The table below lists the formation energy, density and volume per atom of 10 crystals that contain lithium, all calculated with PW91 in GPAW.

```json
[
  {"crystal": "LiAl3", "structure": "Cu3Au type", "formation energy (eV/atom)": -0.12, "density (g/cm³)": 2.22, "volume per atom (Å³)": 16.44},
  {"crystal": "Li2HgSn", "structure": "F-43m", "formation energy (eV/atom)": -0.34, "density (g/cm³)": 6.89, "volume per atom (Å³)": 20.07},
  {"crystal": "Li2Be2TeC", "structure": "P4mm", "formation energy (eV/atom)": -0.10, "density (g/cm³)": 3.58, "volume per atom (Å³)": 13.25},
  {"crystal": "LiSbS2", "structure": "P2_1/m", "formation energy (eV/atom)": -0.68, "density (g/cm³)": 3.67, "volume per atom (Å³)": 21.81},
  {"crystal": "LiNiBrO6", "structure": "P312", "formation energy (eV/atom)": -0.32, "density (g/cm³)": 4.13, "volume per atom (Å³)": 10.80},
  {"crystal": "Li2AuSn", "structure": "F-43m", "formation energy (eV/atom)": -0.55, "density (g/cm³)": 7.80, "volume per atom (Å³)": 17.53},
  {"crystal": "Li2AgP", "structure": "P6_3/mmc", "formation energy (eV/atom)": -0.52, "density (g/cm³)": 4.00, "volume per atom (Å³)": 15.84},
  {"crystal": "Li3Ag", "structure": "I4/mmm", "formation energy (eV/atom)": -0.18, "density (g/cm³)": 3.17, "volume per atom (Å³)": 16.86},
  {"crystal": "Li2AgSn", "structure": "F-43m", "formation energy (eV/atom)": -0.39, "density (g/cm³)": 5.57, "volume per atom (Å³)": 17.92},
  {"crystal": "LiSbSeS", "structure": "Pm", "formation energy (eV/atom)": -0.65, "density (g/cm³)": 4.23, "volume per atom (Å³)": 23.51}
]
```

Across the table, volumes per atom run from 10.80 Å³ for LiNiBrO6 to 23.51 Å³ for LiSbSeS. Sorting the table by formation energy reveals a broad trend: crystals with a higher formation energy mostly have a smaller volume per atom. The rule does not hold for every pair. LiAl3 has a higher formation energy than LiNiBrO6 (-0.12 eV/atom against -0.32 eV/atom), yet a larger volume per atom (16.44 Å³ against 10.80 Å³).